We tabulate the bulk modulus and elastic constant C13 for 17 crystals of space group P4mm. Every entry was calculated. The method is PBE, and the program is the unnamed code.

<table>
<tr><th>crystal</th><th>bulk modulus (GPa)</th><th>C13 (GPa)</th></tr>
<tr><td>Al5NiPt2Ru2</td><td>186</td><td>130</td></tr>
<tr><td>TaAlCu2</td><td>150</td><td>130</td></tr>
<tr><td>TiAlCu2</td><td>126</td><td>121</td></tr>
<tr><td>HfAlCu2</td><td>124</td><td>106</td></tr>
<tr><td>ReMoO6</td><td>178</td><td>103</td></tr>
<tr><td>NbCrW2P2</td><td>185</td><td>88</td></tr>
<tr><td>Hf2Si2PCl</td><td>116</td><td>74</td></tr>
<tr><td>HfTiPb2O6</td><td>91</td><td>73</td></tr>
<tr><td>Hf2Si2PBr</td><td>80</td><td>65</td></tr>
<tr><td>ZrTi2Pb3O9</td><td>59</td><td>51</td></tr>
<tr><td>La2AsClF2</td><td>66</td><td>49</td></tr>
<tr><td>WTeO6</td><td>178</td><td>45</td></tr>
<tr><td>La2SbBrF2</td><td>56</td><td>44</td></tr>
<tr><td>MoTeO6</td><td>159</td><td>35</td></tr>
<tr><td>Hf2Si2PI</td><td>54</td><td>28</td></tr>
<tr><td>CuBiO2</td><td>47</td><td>27</td></tr>
<tr><td>Sr2SnSbP2</td><td>43</td><td>13</td></tr>
</table>

The series Hf2Si2PCl 74 GPa, Hf2Si2PBr 65 GPa, Hf2Si2PI 28 GPa replaces one element by the next in its group. Each step lowers the elastic constant C13. The elastic constant C13 mostly grows with the bulk modulus. A few crystals may break this pattern. An exception: WTeO6 has a bulk modulus of 178 GPa, above the 116 GPa of Hf2Si2PCl. Its elastic constant C13, 45 GPa, is lower than the 74 GPa of Hf2Si2PCl. 4 crystals contain aluminium. Their mean elastic constant C13 is 122 GPa. The mean for the others is 53 GPa.